## Calculated values of defect formation energy and maximum shift of a host atom for nitrogen interstitials in crystals that contain carbon

The table lists the defect formation energy and maximum shift of a host atom of 10 nitrogen interstitials in crystals that contain carbon, calculated with PET-OMat-S in UPET 0.3.1.

```
crystal,crystal structure,defect,defect formation energy (eV),max. shift of a host atom (Å)
TaNbC2,R-3m,"N interstitial, cell of 33 atoms",3.627,0.55
Ti2Ta3NbC6,Pm,"N interstitial, cell of 25 atoms",3.941,0.20
Hf2Ti3CN4,R3m,"N interstitial, cell of 41 atoms",3.250,0.53
WMo2C3,P-6m2,"N interstitial, cell of 25 atoms",3.673,0.63
Zr3Hf3C2N2,Pm,"N interstitial, cell of 31 atoms",-3.263,0.10
Zr3CN,R3c,"N interstitial, cell of 31 atoms",-3.341,0.15
Nb2CS,P6_3/mmc,"N interstitial, cell of 33 atoms",2.078,0.14
NbW2CN2,C2,"N interstitial, cell of 25 atoms",3.871,0.60
HC2N3,Cmc2_1,"N interstitial, cell of 49 atoms",6.688,0.86
ZrHf2CN2,P3m1,"N interstitial, cell of 25 atoms",2.516,0.17
```

The maximum shift of a host atom tended to be larger where the defect formation energy was higher, with some exceptions. An exception was the N interstitial in Ti2Ta3NbC6, whose defect formation energy of 3.941 eV exceeded the 3.627 eV of the N interstitial in TaNbC2, while its maximum shift of a host atom of 0.20 Å was smaller than the 0.55 Å of the N interstitial in TaNbC2. Grouping the crystals showed that the 3 that contain zirconium had an average defect formation energy of -1.363 eV, while the remaining ones had an average of 3.875 eV. Only neutral defects were considered, with energies referenced to exchange of atoms with the pure elements.